# Computed maximum gap near the Fermi level and change in volume per atom of point defects in crystals that contain lanthanum

The table below contains 10 point defects in crystals that contain lanthanum. For each of them it gives the maximum gap near the Fermi level and change in volume per atom, which were calculated with PBE using VASP 6.6.1.

```
crystal,crystal structure,defect,max. gap near the Fermi level (eV),change in volume (%)
LaBi2BrO4,P4/mmm,12.5% Sn,0.539,-0.68
La2PbS4,I-42d,"Au-doped, cell of 28 atoms",1.454,1.09
LaSeBr,Pnma,12.5% S,1.454,-1.62
KLaTi2O6,Amm2,"F-doped, cell of 30 atoms",2.123,0.23
Ba2LaTaO6,R-3,16.7% N,2.159,1.83
LaGdSO2,P3m1,16.7% F,2.748,1.44
LaScSi2O7,C2,4.76% N,2.811,0.89
Ba2LaNbO6,C2/m,"Cl-doped, cell of 30 atoms",3.193,3.65
RbLaO2,R-3m,"S-doped, cell of 28 atoms",3.415,3.93
LaLuO3,P3m1,"Ca-doped, cell of 30 atoms",4.289,1.36
```

Of all crystals in the table, S-doped RbLaO2 has the largest change in volume per atom (3.93 %) and LaSeBr with 12.5% S the smallest (-1.62 %). In most cases, a crystal whose maximum gap near the Fermi level is larger also has a change in volume per atom that is larger, although there are exceptions.

LaScSi2O7 with 4.76% N and Ba2LaTaO6 with 16.7% N go against this tendency. The maximum gap near the Fermi level of LaScSi2O7 with 4.76% N (2.811 eV) is larger than that of Ba2LaTaO6 with 16.7% N (2.159 eV), yet its change in volume per atom (0.89 %) is smaller than the change in volume per atom of Ba2LaTaO6 with 16.7% N (1.83 %). The same kind of exception appears for Ca-doped LaLuO3 and Cl-doped Ba2LaNbO6. Although Ca-doped LaLuO3 has the larger maximum gap near the Fermi level, with 4.289 eV against 3.193 eV, the change in volume per atom of Ca-doped LaLuO3 is smaller, at 1.36 % compared with 3.65 % for Cl-doped Ba2LaNbO6.